### Calculated formation energy, lattice parameter c, density and volume per atom of crystals of space group P-6 that contain germanium

We calculated the formation energy, lattice parameter c, density and volume per atom of 8 crystals of space group P-6 that contain germanium with PBE in CP2K 2026.2. The table collects the results.

| crystal | formation energy (eV/atom) | c (Å) | density (g/cm³) | volume per atom (Å³) |
|---|---|---|---|---|
| Si3Ge3N8 | -0.53 | 3.022 | 4.21 | 11.67 |
| Ge3Sn3N8 | 0.27 | 3.297 | 5.47 | 14.88 |
| Ti3Co3SiGe2 | -0.60 | 3.755 | 6.72 | 13.55 |
| Pd6Si2Ge | -0.62 | 3.497 | 9.51 | 14.89 |
| Ta3Co3SiGe2 | -0.38 | 3.687 | 11.83 | 13.93 |
| Ta3Ru3SiGe2 | -0.40 | 3.853 | 12.25 | 15.36 |
| Ta3Pt3SiGe2 | -0.45 | 3.920 | 14.96 | 16.05 |
| Ta3Ir3SiGe2 | -0.43 | 3.864 | 15.30 | 15.59 |

Ta3Pt3SiGe2 has the largest lattice parameter c in the table (3.920 Å), and Si3Ge3N8 has the smallest lattice parameter c (3.022 Å). The crystals with a larger lattice parameter c mostly also have a higher density.

Against this tendency, Ti3Co3SiGe2 has a larger lattice parameter c than Pd6Si2Ge (3.755 Å and 3.497 Å) and still a lower density (6.72 g/cm³ and 9.51 g/cm³). For the 4 crystals that contain tantalum, the mean lattice parameter c is 3.831 Å, compared with 3.393 Å for the rest.